This table gives calculated values of the density and volume per atom for 11 crystals of three elements, obtained with SevenNet-0 in SevenNet.

<table>
<tr><th>crystal</th><th>density (g/cm³)</th><th>volume per atom (Å³)</th></tr>
<tr><td>HfMo3N4 (P-3m1)</td><td>10.253</td><td>10.6</td></tr>
<tr><td>NbAlO4 (P-42_1m)</td><td>4.584</td><td>11.1</td></tr>
<tr><td>NiCuF4 (Cmmm)</td><td>4.714</td><td>11.6</td></tr>
<tr><td>Sc3InO6 (R3)</td><td>4.668</td><td>12.3</td></tr>
<tr><td>V3Ga3N8 (P-6)</td><td>4.154</td><td>13.5</td></tr>
<tr><td>MnInNi2 (Heusler)</td><td>8.574</td><td>13.9</td></tr>
<tr><td>CoW2Mo (Heusler)</td><td>14.602</td><td>14.9</td></tr>
<tr><td>TiTaW2 (Pmmm)</td><td>14.898</td><td>16.6</td></tr>
<tr><td>Sr3CrN3 (P6_3/m)</td><td>4.279</td><td>19.8</td></tr>
<tr><td>LaAl2Ga2 (I4/mmm)</td><td>5.356</td><td>20.6</td></tr>
<tr><td>Si3Ge4Pb (P3m1)</td><td>4.895</td><td>24.7</td></tr>
</table>

Here the volume per atom and the density do not vary together in any recognizable way. To obtain the density, divide the mean atomic mass by the volume per atom. If mass is given in u and volume in Å³, the factor 1.6605 converts the result to g/cm³. The density is highest for TiTaW2 (14.898 g/cm³) and lowest for V3Ga3N8 (4.154 g/cm³).